# Results for crystals of space group R-3m that contain indium: lattice parameter a and band gap

We consider 7 crystals of space group R-3m that contain indium. Their lattice parameter a and band gap were computed in SIESTA at the AM05 level and are listed below. The mean atomic mass is not a result of the calculations. It follows directly from the formula.

```
crystal  mean atomic mass (u)  a (Å)  band gap (eV)
Al4InN5                 29.28  2.955            2.7
ScInN2                  46.95  3.261            1.8
Y2In3N5                 59.23  3.401            1.0
InCuO2                  52.59  3.330            0.3
InAgO2                  63.67  3.312            0.2
Li3In2                  50.09  4.720            0.0
In4C3                   70.76  3.750            0.0
```

- Of all entries, Li3In2 has the largest lattice parameter a (4.720 Å). At the other end stands Al4InN5, with 2.955 Å.
- On the whole, the band gap is smaller where the lattice parameter a is larger. This is a tendency, not a law.
- Not every pair follows this. Y2In3N5 has a lattice parameter a of 3.401 Å, and InAgO2 one of 3.312 Å. The band gap of Y2In3N5 is larger, however, at 1.0 eV compared with 0.2 eV.
- Compare ScInN2 and InAgO2. Their lattice parameter a is nearly the same, 3.261 Å and 3.312 Å. Their band gap, however, differs clearly: 1.8 eV and 0.2 eV.

With AM05, calculated band gaps tend to fall below measured values.